This table holds calculated minimum direct gap, ionisation energy and electron affinity for 9 films that contain gallium, obtained with PBEsol in GPAW 26.7.0. Before these calculations, the crystal structures were relaxed with PBE.

```
crystal	crystal structure	film	minimum direct gap (eV)	ionisation energy (eV)	electron affinity (eV)
AlGaSbP(11-20)	R3m	6.2 Å	0.17	5.1	4.947
Al2GaSb2As(11-20)	P3m1	6.4 Å	0.28	4.9	4.703
GaInSbP(11-20)	R3m	6.4 Å	0.31	4.9	4.619
Ga3InN4(10-10)	–	11 Å, In at the surface	0.42	4.9	4.470
Ga2InAs3(010)	Imm2	18.7 Å	0.46	4.8	4.343
GaBSb2(11-20)	R3m	8.1 Å	0.68	4.6	4.195
GaSb(110)	zinc blende	8.8 Å	0.91	4.5	3.889
AlGa2P3(11-20)	P3m1	3.9 Å	2.08	5.8	3.810
Al2GaInP4(010)	Cm	4.0 Å	2.19	5.7	3.638
```

At the top of the range in minimum direct gap stood Al2GaInP4(010) with 2.19 eV, and at the bottom AlGaSbP(11-20) with 0.17 eV. Sorted by minimum direct gap, the crystals stood in exactly the reverse order of that by electron affinity, with no exception. The mean minimum direct gap was 0.47 eV for the 5 crystals that contain antimony, against 1.29 eV for the rest.